The following 9 crystals of space group I4/mmm were calculated with MACE-MPA-0 in MACE 0.3.16. The table gives their density and volume per atom. No calculation is needed for the mean atomic mass, which is fixed by the formula.

```
crystal     mean atomic mass (u)  density (g/cm³)  volume per atom (Å³)
CaPd2Ge2                    79.6              6.9                  19.2
SrGe4                       75.6              5.4                  23.3
Cu                          63.5              8.7                  12.1
Hf3Nb2O10                   58.8              9.0                  10.8
SrCu2P2                     55.3              5.4                  16.9
LaC2                        54.3              5.3                  17.2
Ba2Sc2CuO6                  47.6              5.2                  15.3
Cr4Al3                      41.3              5.3                  13.0
TiMn4Al8                    37.2              4.4                  14.2
```

At 9.0 g/cm³, the density of Hf3Nb2O10 is the highest in the set. The density of TiMn4Al8, 4.4 g/cm³, is the lowest. In general, a higher mean atomic mass goes with a higher density in this table. The tendency does not hold for CaPd2Ge2 and Hf3Nb2O10. Although CaPd2Ge2 has a higher mean atomic mass (79.6 u against 58.8 u), its density is lower (6.9 g/cm³ against 9.0 g/cm³). CaPd2Ge2 is less dense than Hf3Nb2O10 although its atoms are heavier. The reason is the volume per atom, which is 19.2 Å³ for CaPd2Ge2 against 10.8 Å³ for Hf3Nb2O10.